The table below lists mean nearest-neighbour distance and surface energy for 9 films with (100) faces. All values were calculated with PBEsol in GPAW.

```
crystal,crystal structure,film,mean nearest-neighbour distance (Å),surface energy (J/m²)
Hf3Ge2(100),P4/mbm,14.2 Å,2.69,2.4
VMnSi2(100),P2_1,4.6 Å,2.22,2.3
TiIrO4(100),Cmmm,12.8 Å,1.91,1.5
Ti2SiGe(100),C2/m,8.7 Å,2.61,1.3
Li2CdAg(100),F-43m,4.6 Å,2.78,0.8
NaAs(100),P2_12_12_1,14.8 Å,2.68,0.5
Te(100),Cmmm,9.0 Å,3.09,0.4
TaBiTe4(100),Pmn2_1,7.8 Å,2.71,0.3
Cs3I2Br(100),Cmmm,12.6 Å,3.75,0.1
```

Mean nearest-neighbour distance and surface energy mostly move in opposite directions. Where the mean nearest-neighbour distance is larger, the surface energy is usually lower. Against this, Hf3Ge2(100) has a larger mean nearest-neighbour distance than TiIrO4(100) (2.69 Å against 1.91 Å). Its surface energy, 2.4 J/m², is higher than that of TiIrO4(100), 1.5 J/m². With 2.69 Å and 2.68 Å, Hf3Ge2(100) and NaAs(100) are close in mean nearest-neighbour distance. In surface energy they are not, at 2.4 J/m² against 0.5 J/m². The surface energy of Hf3Ge2(100) is the highest here, 2.4 J/m². The surface energy of Cs3I2Br(100) is the lowest, 0.1 J/m².